Crystals that contain vanadium, calculated Debye temperature, formation energy and Poisson's ratio

Using SevenNet 0.13.0 with SevenNet-0, we computed the Debye temperature, formation energy and Poisson's ratio of 14 crystals that contain vanadium. The table gives the values.

| crystal | structure | elastic Debye temperature (K) | formation energy (eV/atom) | Poisson's ratio |
|---|---|---|---|---|
| VCrB2 | Cm | 673.88 | -0.75 | 0.342 |
| ZrTiVN3 | I4mm | 598.43 | -1.42 | 0.333 |
| VMo7N8 | P3m1 | 598.38 | -0.56 | 0.336 |
| ZrTiVN3 | P-3m1 | 547.42 | -1.42 | 0.351 |
| VWC2 | P-6m2 | 511.10 | -0.27 | 0.332 |
| VWN2 | Imm2 | 497.21 | -0.65 | 0.343 |
| VW2N3 | P-6m2 | 417.42 | -0.52 | 0.371 |
| Ta3V2N5 | P-6m2 | 393.12 | -0.96 | 0.377 |
| VNiMo2Si2 | Pmma | 389.35 | -0.44 | 0.373 |
| VMn2Sn | Heusler | 375.06 | -0.03 | 0.350 |
| V6AlSn | Pm-3 | 365.71 | -0.10 | 0.356 |
| V6GeSn | Pm-3 | 358.53 | -0.20 | 0.365 |
| Ta2VCo6Ni3 | R3m | 337.17 | -0.25 | 0.383 |
| HfVIr6 | Fm-3m | 267.88 | -0.59 | 0.384 |

On the whole, the Debye temperature tended to be lower where the Poisson's ratio was higher. VCrB2 and VWC2 went against the tendency. The Poisson's ratio was higher for VCrB2 (0.342) than for VWC2 (0.332), while the Debye temperature of VCrB2 (673.88 K) was higher than that of VWC2 (511.10 K). HfVIr6 came out with the highest Poisson's ratio, 0.384, while VWC2 had the lowest Poisson's ratio, 0.332. The Poisson's ratio hardly separated VCrB2 (0.342) from VWN2 (0.343). The Debye temperature did: 673.88 K for VCrB2, 497.21 K for VWN2.